Below are volume per atom and degree of spin polarisation near the Fermi level for 8 crystals of space group I4/m that contain oxygen. All values come from PBE calculations run in CP2K 2026.2.

| crystal | volume per atom (Å³) | degree of spin polarisation (%) |
|---|---|---|
| Sr2ZrRuO6 | 13.44 | 99.5 |
| Sr2HfRuO6 | 13.19 | 99.1 |
| Ca2TiRuO6 | 11.68 | 95.3 |
| Sr2RuPbO6 | 14.76 | 5.3 |
| Sr2RuSnO6 | 13.46 | 97.6 |
| Sr2NbRuO6 | 12.98 | 88.0 |
| Li4ReO4 | 10.09 | 14.7 |
| Li4MoO4 | 10.72 | 71.5 |

Sr2RuPbO6 and Li4ReO4 mark the two ends of the range in volume per atom, with 14.76 Å³ and 10.09 Å³. No consistent trend connects the degrees of spin polarisation near the Fermi level to the volumes per atom in this set. Crystals that contain strontium, 5 in number, average 13.57 Å³ in volume per atom, compared with 10.83 Å³ for the rest.